## Single layers and their calculated ionisation energy, in-plane Young's modulus, mean nearest-neighbour distance and band gap

We list 9 single layers in the table below. Each row shows the ionisation energy, in-plane Young's modulus, mean nearest-neighbour distance and band gap of one crystal. These values were computed with revPBE+D3(BJ) in CP2K.

```
crystal  ionisation energy (eV)  in-plane Young's modulus (N/m)  mean nearest-neighbour distance (Å)  band gap (eV)
BN                         5.73                           278.0                                1.447            4.7
BP                         5.13                           140.1                                1.844            0.9
BAs                        4.88                           118.7                                1.948            0.8
BSb                        4.53                            90.5                                2.148            0.4
InSe                       5.37                            22.6                                2.680            1.8
Bi2S3                      6.32                            69.5                                2.781            1.2
InTe                       4.99                            17.4                                2.835            1.3
Bi2Se3                     5.84                            65.6                                2.898            1.0
Bi2Te3                     5.28                            56.4                                3.089            1.1
```

The in-plane Young's modulus ranges from 17.4 N/m for InTe to 278.0 N/m for BN. Where the in-plane Young's modulus is higher, the mean nearest-neighbour distance is usually smaller. Bi2Se3 and InSe form an exception. Bi2Se3 has the higher in-plane Young's modulus of the two, with 65.6 N/m against 22.6 N/m. Its mean nearest-neighbour distance, however, is larger, with 2.898 Å against 2.680 Å.